This entry gives distance to the site's neighbours and change in volume per atom for 16 point defects in crystals that contain sodium. The values come from SevenNet-l3i5 calculations in SevenNet.

```
crystal      crystal structure                      defect  mean distance to neighbours (Å)  change in volume (%)
NaNO3                     R-3c  Si-doped, cell of 30 atoms                           1.5797                  4.40
Na5H7Se4O18                P-1  Te-doped, cell of 34 atoms                           1.8497                  2.05
Na3AgO2                   Ibam  Ca-doped, cell of 24 atoms                           2.3333                  1.58
NaBiO3                     R-3  Cd-doped, cell of 30 atoms                           2.3810                 −0.81
Ba2NaTa3O9               P-3m1   S-doped, cell of 30 atoms                           2.3963                  2.60
NaLi2PS4                   I-4  Te-doped, cell of 32 atoms                           2.4997                  1.94
Na3ClO                   Pm-3m                     12.5% P                           2.5489                  8.18
Na3N                    P6/mmm   O-doped, cell of 32 atoms                           2.5528                 −0.42
NaCrSe2                   R-3m                      25% Pt                           2.5663                  1.15
NaFe4Sb12                 Im-3                      25% Ni                           2.6036                 −0.06
NaC                   I4_1/acd                    6.25% Sr                           2.7524                  2.89
NaBiTe2                    R3m                    12.5% Mg                           2.8464                 −0.81
NaZnAs                  P4/nmm  Pb-doped, cell of 24 atoms                           2.8571                  5.17
NaCa2TlI6                 Amm2  Se-doped, cell of 30 atoms                           2.9150                 −0.01
Na3P                  P6_3/mmc  Te-doped, cell of 24 atoms                           3.2103                  3.59
NaBi                    P4/mmm                    12.5% Ge                           3.3849                 −1.53
```

For distance to the site's neighbours, the top value is 3.3849 Å, for NaBi with 12.5% Ge. The bottom value is 1.5797 Å, for Si-doped NaNO3. In this table, distance to the site's neighbours and change in volume per atom show no clear relation.

The mean distance to the site's neighbours is 2.1815 Å over the 6 crystals that contain oxygen. Over the others it is 2.8188 Å. Similar distance to the site's neighbours does not mean similar change in volume per atom here. Te-doped NaLi2PS4 and Na3ClO with 12.5% P have 2.4997 Å and 2.5489 Å, but 1.94 % and 8.18 %.